# Table of band gap, electron affinity and ionisation energy for films with (11-20) faces

What follows is a table of band gap, electron affinity and ionisation energy for 9 films with (11-20) faces, computed with SIESTA at the PBEsol level. Structural relaxation was done in a separate, earlier step with r2SCAN, and the values here were computed on the resulting structures.

```
crystal           crystal structure    film  band gap (eV)  electron affinity (eV)  ionisation energy (eV)
Cd5SeS4(11-20)                  R3m   6.2 Å          1.883                     4.0                    5.86
Al2In2P3N(11-20)               P3m1   3.8 Å          2.110                     3.4                    5.47
KMgNiIO6(11-20)                P312  10.4 Å          0.343                     5.0                    5.39
ScInO3(11-20)                  P3m1   6.7 Å          1.989                     3.2                    5.17
CsLuS2(11-20)                  R-3m   4.0 Å          2.875                     1.9                    4.77
ScInN2(11-20)                  P3m1   3.6 Å          1.735                     2.5                    4.25
ScGaN2(11-20)                  P3m1  10.1 Å          1.969                     2.2                    4.16
LaLuO3(11-20)                  P3m1   5.6 Å          2.940                     0.9                    3.84
NaS(11-20)                 P6_3/mmc   6.7 Å          1.249                     2.5                    3.80
```

Across the table, crystals with a higher ionisation energy tend to have a larger electron affinity as well, although the trend is not strict. An example that runs the other way is CsLuS2(11-20), whose ionisation energy of 4.77 eV is higher than the 3.80 eV of NaS(11-20), while its electron affinity, 1.9 eV, is smaller than the 2.5 eV found for NaS(11-20).